Comparing maximum atomic spin moment and gap between filled and empty levels across point defects in crystals that contain silicon

All of the numbers in the following table come from calculations with HLE16, run in VASP 6.6.1. They give the maximum atomic spin moment and gap between filled and empty levels of 8 point defects in crystals that contain silicon. The structures used here were not relaxed with the same method but had been relaxed beforehand with r2SCAN.

| crystal | crystal structure | defect | max. spin moment of an atom (μB) | gap between filled and empty levels (eV) |
|---|---|---|---|---|
| Si3N4 | P6_3/m | Li-doped, cell of 42 atoms | 0.6 | 0.0 |
| Ba3SiO5 | I4/mcm | B-doped, cell of 72 atoms | 0.1 | 0.0 |
| Ni2SiO4 | spinel | P-doped, cell of 56 atoms | 1.5 | 0.0 |
| ZnCu2SiSe4 | Pmn2_1 | Sb-doped, cell of 32 atoms | 0.2 | 0.2 |
| ZnAg2SiO4 | Pc | As-doped, cell of 32 atoms | 0.3 | 0.6 |
| Mg2SiO4 | spinel | Sb-doped, cell of 56 atoms | 0.3 | 1.6 |
| In2Si2O7 | C2/m | C-doped, cell of 44 atoms | 1.0 | 2.3 |
| SiO2 | C2/c | Br-doped, cell of 36 atoms | 0.4 | 3.7 |

If we compare the gap between filled and empty levels with the maximum atomic spin moment, no clear pattern appears in these data.